**Calculated band gap, ionisation energy and electron affinity for films with (11-20) faces**

This entry collects band gap, ionisation energy and electron affinity for 7 films with (11-20) faces. None of the values is measured: I calculated all of them in the unnamed code with HSEsol. Before these calculations I relaxed the crystal structures with a different method, r2SCAN.

```
crystal            crystal structure             film  band gap (eV)  ionisation energy (eV)  electron affinity (eV)
Y2GaInN4(11-20)                 R-3m            5.0 Å            0.8                    3.81                    3.05
In5Sb2AsP2(11-20)                R3m            4.4 Å            2.0                    5.51                    3.47
NaCrS2(11-20)                   R-3m            8.8 Å            1.2                    5.07                    3.88
Cs2O(11-20)                     R-3m            6.2 Å            1.7                    2.92                    1.21
HgZnTe2(11-20)                   R3m            8.9 Å            1.8                    5.60                    3.81
In4CdSb4S(11-20)                 R3m            6.8 Å            0.9                    5.13                    4.22
Si3Sn(11-20)                    P3m1  4.0 Å, H-capped            3.4                    5.92                    2.52
```

On the whole, the band gap is larger where the ionisation energy is higher. The tendency does not hold for In4CdSb4S(11-20) and Cs2O(11-20): with 5.13 eV the ionisation energy of In4CdSb4S(11-20) is higher than the 2.92 eV of Cs2O(11-20), while the band gap of In4CdSb4S(11-20), 0.9 eV, is smaller than that of Cs2O(11-20), 1.7 eV.